The values of formation energy, mean nearest-neighbour distance and density of states near the Fermi level shown here for 12 crystals of space group P-62m were obtained from calculations with PBEsol, run in the unnamed plane-wave code.

| crystal | formation energy (eV/atom) | mean nearest-neighbour distance (Å) | DOS within 0.2 eV of the Fermi level (states/eV per atom) |
|---|---|---|---|
| LaCdPd | −0.67 | 2.918 | 0.67 |
| Ti5Ta | 0.06 | 2.867 | 1.50 |
| ThNiPb | −0.37 | 2.833 | 0.82 |
| Sc3Al3Ga2Ru | −0.68 | 2.642 | 0.54 |
| Al2Pd | −0.61 | 2.597 | 0.34 |
| CoRu2 | 0.09 | 2.555 | 1.18 |
| TiTaSi | −0.67 | 2.555 | 0.84 |
| HfRuSi | −0.97 | 2.548 | 0.42 |
| FeMoGe | −0.11 | 2.435 | 0.96 |
| TaMo2N3 | −0.78 | 2.180 | 0.53 |
| ZrO | −2.79 | 2.171 | 0.05 |
| Ta2VN3 | −1.30 | 1.992 | 0.20 |

Among these crystals, CoRu2 has the highest formation energy, 0.09 eV/atom, and ZrO has the lowest, −2.79 eV/atom. As a rule, though not without exceptions, the formation energy is higher for crystals whose density of states near the Fermi level is higher. The comparison of Sc3Al3Ga2Ru with Al2Pd runs against the tendency: the density of states near the Fermi level of Sc3Al3Ga2Ru is higher (0.54 states/eV per atom against 0.34 states/eV per atom), whereas its formation energy is lower (−0.68 eV/atom against −0.61 eV/atom).